For 9 crystals with the zinc-blende structure we calculated the Fermi velocity and density of states near the Fermi level with r2SCAN, running GPAW, and the results are summarised below. Relaxation of the structures had been done with PBEsol ahead of these runs. The mean atomic mass is not a calculated result but follows from the formula.

| crystal | mean Fermi velocity (×10⁵ m/s) | DOS within 0.2 eV of the Fermi level (states/eV per atom) | mean atomic mass (u) |
|---|---|---|---|
| PtGe | 9.9 | 0.408 | 133.9 |
| PtSi | 10.0 | 0.387 | 111.6 |
| NiSb | 7.3 | 0.776 | 90.2 |
| ZrAs | 5.0 | 0.585 | 83.1 |
| SnP | 4.8 | 0.987 | 74.8 |
| NbN | 3.9 | 0.650 | 53.5 |
| NbC | 6.0 | 0.428 | 52.5 |
| NiO | 2.1 | 0.722 | 37.3 |
| FeN | 4.1 | 0.537 | 34.9 |

Crystals with a higher Fermi velocity tend to have a higher mean atomic mass as well. Compare NbC and SnP: 6.0 ×10⁵ m/s against 4.8 ×10⁵ m/s for the Fermi velocity, but 52.5 u against 74.8 u for the mean atomic mass, so the mean atomic mass of NbC is lower despite its higher Fermi velocity. The highest Fermi velocity belongs to PtSi (10.0 ×10⁵ m/s), the lowest Fermi velocity to NiO (2.1 ×10⁵ m/s).